We calculate the Poisson's ratio and bulk modulus of 14 crystals of space group I-4m2 with rigid-ion Morse, using LAMMPS 22 Jul 2025, and collect the results in the table below. The column for the mean atomic mass follows from each formula and needs no calculation.

| crystal | mean atomic mass (u) | Poisson's ratio | bulk modulus (GPa) |
|---|---|---|---|
| ZrSi2SnO8 | 33 | 0.3104 | 235.14 |
| SiGeO4 | 27 | 0.3145 | 252.31 |
| TiSnO4 | 38 | 0.3152 | 177.96 |
| Zr2SiGeO8 | 34 | 0.3233 | 244.10 |
| TiSiO4 | 23 | 0.3247 | 224.45 |
| ZrTiO4 | 34 | 0.3251 | 193.90 |
| TiSi2SnO8 | 29 | 0.3265 | 217.32 |
| Zr2TiSiO8 | 32 | 0.3394 | 231.24 |
| SiGeSn2O8 | 39 | 0.3401 | 208.03 |
| ZrSiGeSnO8 | 37 | 0.3550 | 223.85 |
| MgZn4O5 | 37 | 0.3846 | 144.93 |
| Mg2Zn3O5 | 32 | 0.3847 | 138.64 |
| SnSiO4 | 35 | 0.4107 | 206.44 |
| CaZn2O3 | 36 | 0.4614 | 119.83 |

Among the crystals, CaZn2O3 reaches the highest Poisson's ratio with 0.4614, while ZrSi2SnO8 shows the lowest Poisson's ratio with 0.3104. The Poisson's ratio and the bulk modulus tend to run in opposite directions: where the Poisson's ratio is higher, the bulk modulus is usually lower. Zr2TiSiO8 departs from this tendency. Its Poisson's ratio is higher than that of TiSnO4 (0.3394 against 0.3152), but its bulk modulus is higher (231.24 GPa against 177.96 GPa).